**Results for crystals with the zinc-blende structure: band gaps**

I've put the band gaps of 12 crystals with the zinc-blende structure into the table below. The figures come from r2SCAN+SOC calculations run in VASP. These calculations start from structures relaxed earlier with PBEsol. Unlike the other values, the mean atomic mass does not depend on the calculations, only on the formula.

```
crystal  mean atomic mass (u)  band gap (eV)
GaBi                      139           0.00
SiC                        20           1.72
GaSb                       96           0.25
TaC                        96           0.00
TiC                        30           0.65
GaP                        50           1.81
GePb                      140           0.00
PtGe                      134           0.00
SiGe                       50           0.73
SnC                        65           1.02
TaGe                      127           0.00
GaAs                       72           0.85
```

In GaP 1.81 eV, GaAs 0.85 eV, GaSb 0.25 eV, GaBi 0.00 eV, where only one element moves down its group, the band gap goes down steadily. On the whole, crystals with a higher mean atomic mass have a smaller band gap, though not without exceptions. SnC has a higher mean atomic mass than TiC (65 u against 30 u), but its band gap, 1.02 eV, is larger than that of TiC, 0.65 eV. The mean band gap is 0.18 eV for the 4 crystals that contain germanium and 0.79 eV for all the others.